Here we have 6 crystals that contain bismuth, and for each one the table lists the elastic constant C12, band gap and elastic constant C44, all calculated with r2SCAN in the unnamed code.

```
crystal             C12 (GPa)  band gap (eV)  C44 (GPa)
ThBiTe (P4/nmm)         68.40           0.00         30
In2CuBiSe2 (I-4m2)      27.65           0.00         22
Al3BiO6 (R3)           152.33           3.20         85
Al2BiAs (P-4m2)         20.99           0.56         42
ScFeBi2O6 (R3)         107.41           1.96         34
LuScAlBiO6 (R3)        150.69           2.97         73
```

Here's one grouping: 3 crystals that contain oxygen, with a mean band gap of 2.71 eV, and the others, with a mean of 0.19 eV. As a rough rule in this table, a higher elastic constant C44 goes along with a larger band gap, with some exceptions. Take Al2BiAs and ScFeBi2O6, though. The elastic constant C44 of Al2BiAs is higher, 42 GPa to 34 GPa, but its band gap, at 0.56 eV, is smaller than the 1.96 eV of ScFeBi2O6.